Formation energy, effective hole mass and effective electron mass of crystals of space group Pmmn

For 8 crystals of space group Pmmn, the following table gives the formation energy, effective hole mass and effective electron mass as calculated with PBEsol in GPAW.

```
crystal    formation energy (eV/atom)  hole mass (mₑ)  electron mass (mₑ)
SiGe2SnO8                       −1.94            1.33               0.250
Ta2O5                           −2.85            2.17               0.411
Mg2Zn2OF6                       −2.71            2.71               0.445
Mg2Hg2OF6                       −2.30            3.21               0.559
CsRbO2                          −1.08            2.18               0.613
Cs3AgGe4                        −0.23            0.39               0.764
Cs3CuGe4                        −0.21            0.43               0.771
TiSiGe2O8                       −2.29            1.48               0.936
```

No crystal here goes above the formation energy of Cs3CuGe4, which is −0.21 eV/atom, or below that of Ta2O5, which is −2.85 eV/atom. On the whole, crystals with a larger effective hole mass have a lower formation energy, though not every pair follows this. Not all crystals follow this pattern. The effective hole mass is larger for Mg2Hg2OF6 (3.21 mₑ) than for Ta2O5 (2.17 mₑ), whereas the formation energy of Mg2Hg2OF6 (−2.30 eV/atom) is higher than that of Ta2O5 (−2.85 eV/atom). Ta2O5 and CsRbO2 are almost twins in effective hole mass (2.17 mₑ and 2.18 mₑ) but not in formation energy, where they reach −2.85 eV/atom and −1.08 eV/atom. Taking the 3 crystals that contain caesium on their own, their formation energy averages −0.51 eV/atom. For the remaining crystals the mean is −2.42 eV/atom.